Calculations with PBEsol in SIESTA 5.4.2 gave the Fermi velocities of 12 crystals that contain silicon. The table shows the results. All structures were first relaxed with PBE. The calculations here used those structures. The mean atomic mass is set by the formula of each crystal. The calculations do not affect it.

| crystal | structure | mean Fermi velocity (×10⁵ m/s) | mean atomic mass (u) |
|---|---|---|---|
| MoSiC2 | R3m | 3.1 | 37.01 |
| MnSi | zinc blende | 4.8 | 41.51 |
| TiNbSi2 | Immm | 5.4 | 49.24 |
| CrCo2Si | Heusler | 1.9 | 49.49 |
| FeCo2Si | Heusler | 2.8 | 50.45 |
| CoRuSi2 | P4mm | 2.6 | 54.04 |
| SrSi | Cmcm | 4.0 | 57.85 |
| WSi2 | P6/mmm | 8.0 | 80.00 |
| WSi2 | fluorite | 4.9 | 80.00 |
| ZnSiSb2 | R3m | 4.5 | 84.25 |
| TaSiGe2 | P3m1 | 2.5 | 88.57 |
| WSiGe | I4mm | 4.8 | 94.85 |

There is no clear trend between the mean atomic mass and the Fermi velocity among these crystals. In this table, the Fermi velocity of WSi2 (P6/mmm) is the highest, at 8.0 ×10⁵ m/s. That of CrCo2Si is the lowest, at 1.9 ×10⁵ m/s.